For 7 crystals of space group P3m1 that contain tellurium, effective hole mass, minimum direct gap and effective electron mass as calculated with GLLB-SC using GPAW. Before these calculations, all structures were relaxed with rev-vdW-DF2. Mean atomic mass comes from the formula alone.

| crystal | hole mass (mₑ) | minimum direct gap (eV) | mean atomic mass (u) | electron mass (mₑ) |
|---|---|---|---|---|
| GeBi3SbTe7 | 0.099 | 0.7 | 142.88 | 0.1 |
| GeBi2Sb2Te7 | 0.075 | 0.6 | 135.61 | 0.1 |
| PbBi2Sb2Te7 | 0.086 | 0.5 | 146.82 | 0.1 |
| Ge2SbAsTe5 | 0.047 | 0.4 | 108.88 | 0.1 |
| WMo3Te3Se5 | 1.400 | 0.8 | 104.11 | 0.7 |
| ZnPbTe2 | 0.741 | 1.3 | 131.94 | 0.3 |
| YGe2SbTe5 | 0.169 | 0.9 | 110.44 | 0.3 |

ZnPbTe2 has the largest minimum direct gap (1.3 eV), and Ge2SbAsTe5 has the smallest minimum direct gap (0.4 eV). Where minimum direct gap is larger, effective hole mass is mostly larger as well. GeBi2Sb2Te7 and PbBi2Sb2Te7 go against this. GeBi2Sb2Te7 has the larger minimum direct gap (0.6 eV against 0.5 eV) but a smaller effective hole mass (0.075 mₑ against 0.086 mₑ). The 3 crystals that contain bismuth have a mean minimum direct gap of 0.6 eV, the others 0.9 eV.

These calculations do not show whether all of these crystals can be made. Some exist only on paper.